For 12 films that contain tellurium, we compute the surface energy and mean nearest-neighbour distance with PET-OMat-S, using UPET 0.3.1, and collect the results in the table below.

| crystal | crystal structure | film | surface energy (J/m²) | mean nearest-neighbour distance (Å) |
|---|---|---|---|---|
| Al2TeC(11-20) | R3m | 5.4 Å | 0.60 | 2.1074 |
| Cu3SbTe4(100) | I-42m | 15.1 Å | 0.42 | 2.5851 |
| MnTe2(001) | Pa-3 | 12.6 Å | 0.51 | 2.6088 |
| IrTe2(001) | Pa-3 | 6.5 Å | 0.38 | 2.6284 |
| Sc5GeTe4(100) | I4/m | 9.1 Å | 0.67 | 2.7700 |
| MgCdTe2(11-20) | P3m1 | 9.3 Å | 0.21 | 2.7835 |
| MnTe(10-10) | NiAs type | 14.6 Å | 0.38 | 2.8163 |
| Bi2TeSe(11-20) | R-3m | 9.4 Å | 0.22 | 2.9146 |
| Pb2TeSe(11-20) | R-3m | 8.9 Å | 0.21 | 2.9437 |
| CdPbTe2(11-20) | R-3m | 11.2 Å | 0.25 | 2.9740 |
| SnPb4Te5(11-20) | R-3m | 9.1 Å | 0.18 | 3.0588 |
| LaTe(001) | rock salt | 13.0 Å | 0.34 | 3.2050 |

Crystals with a larger mean nearest-neighbour distance tend to have a lower surface energy. The trend breaks for LaTe(001) and MgCdTe2(11-20). Although the mean nearest-neighbour distance of LaTe(001) is larger (3.2050 Å, compared with 2.7835 Å for MgCdTe2(11-20)), the surface energy of LaTe(001) is higher (0.34 J/m², compared with 0.21 J/m²). Likewise, Sc5GeTe4(100) does not follow the tendency when we compare it with Cu3SbTe4(100). Its mean nearest-neighbour distance is larger, 2.7700 Å against 2.5851 Å, but its surface energy is higher, 0.67 J/m² against 0.42 J/m². Averaged over the 3 crystals that contain lead, the surface energy is 0.21 J/m². For the remaining crystals, the mean is 0.41 J/m². Sc5GeTe4(100) and MgCdTe2(11-20) have nearly the same mean nearest-neighbour distance (2.7700 Å and 2.7835 Å), but their surface energies differ clearly (0.67 J/m² and 0.21 J/m²). The surface energy ranges from 0.18 J/m² for SnPb4Te5(11-20) up to 0.67 J/m² for Sc5GeTe4(100).